## Calculated values of longitudinal speed of sound, Young's modulus, formation energy and Poisson's ratio for crystals that contain nickel

Listed below are 9 crystals that contain nickel. For each, the longitudinal speed of sound, Young's modulus, formation energy and Poisson's ratio were obtained by calculation with SevenNet-0 in SevenNet 0.13.0. Whether each of these crystals can be synthesized is not decided by such calculations, and some are known only as computed structures.

| crystal | structure | longitudinal speed of sound (km/s) | Young's modulus (GPa) | formation energy (eV/atom) | Poisson's ratio |
|---|---|---|---|---|---|
| CoNi2PtSi4 | Pm | 5.41 | 128.77 | -0.5639 | 0.371 |
| Ni6Pt2Si7Ge | Pm | 5.02 | 102.86 | -0.5244 | 0.387 |
| Ni2SiGe | P2_1/m | 5.26 | 96.19 | -0.3994 | 0.392 |
| V2MnGa2Ni3 | Pn-3m | 4.65 | 24.78 | -0.2905 | 0.475 |
| NiGeAs | half-Heusler | 4.41 | 46.09 | -0.2114 | 0.433 |
| MnFe2Ni9 | P-3m1 | 5.46 | 157.58 | -0.0457 | 0.354 |
| MnCoNi5Pt | Pmmm | 5.01 | 157.38 | -0.0308 | 0.363 |
| NiPd | Pmmn | 4.93 | 129.00 | 0.0627 | 0.386 |
| Fe2NiPt | P3m1 | 4.92 | 126.75 | 0.0897 | 0.411 |

A higher Poisson's ratio goes, as a rule, with a lower Young's modulus. A counterexample is provided by NiPd and CoNi2PtSi4. The Poisson's ratio is 0.386 for NiPd and 0.371 for CoNi2PtSi4, so that of NiPd is higher. The Young's modulus is 129.00 GPa for NiPd and 128.77 GPa for CoNi2PtSi4, so that of NiPd is higher. Of all crystals listed, V2MnGa2Ni3 has the highest Poisson's ratio (0.475) and MnFe2Ni9 the lowest (0.354).